Calculated density and mean nearest-neighbour distance: crystals of 5 elements

Calculations with CHGNet 0.3.0 in the chgnet package gave density and mean nearest-neighbour distance for 14 crystals of 5 elements. The table collects the results. Unlike the other columns, the mean atomic mass follows directly from the formula.

| crystal | density (g/cm³) | mean nearest-neighbour distance (Å) | mean atomic mass (u) |
|---|---|---|---|
| KCaCO3F (P-6m2) | 2.5 | 1.79 | 23 |
| Li4Mn3FeAs4O16 (Pm) | 4.0 | 1.85 | 29 |
| TiZn3NiSiO8 (R3m) | 5.2 | 1.85 | 33 |
| ZrTiCoNiO6 (R3) | 5.3 | 1.99 | 35 |
| Y2Sc2AlIn3N8 (P2) | 6.1 | 2.20 | 47 |
| BaNaTiBiO6 (F-43m) | 6.2 | 2.17 | 51 |
| TaNbVMoO8 (Cmm2) | 6.3 | 1.98 | 46 |
| CaNbFePbO6 (F-43m) | 6.3 | 2.17 | 49 |
| Zn2Hg2Te2SeS (P3m1) | 6.4 | 2.55 | 112 |
| NaTiAgWO6 (R3) | 6.4 | 1.99 | 46 |
| SrZrHfSnO6 (R3m) | 6.4 | 2.14 | 57 |
| NaLaTiTaO6 (F-43m) | 6.4 | 2.15 | 49 |
| BaSrHfTiO6 (F-43m) | 6.7 | 2.18 | 55 |
| TaNbWMoN4 (Pmm2) | 11.9 | 2.20 | 76 |

A larger mean nearest-neighbour distance mostly goes with a higher mean atomic mass. This is a tendency, not a strict rule. Compare Y2Sc2AlIn3N8 with SrZrHfSnO6. The mean nearest-neighbour distance of Y2Sc2AlIn3N8 is larger: 2.20 Å against 2.14 Å. The mean atomic mass of Y2Sc2AlIn3N8 is lower: 47 u against 57 u. Of the crystals in the table, Zn2Hg2Te2SeS has the largest mean nearest-neighbour distance, at 2.55 Å. The smallest mean nearest-neighbour distance belongs to KCaCO3F, at 1.79 Å.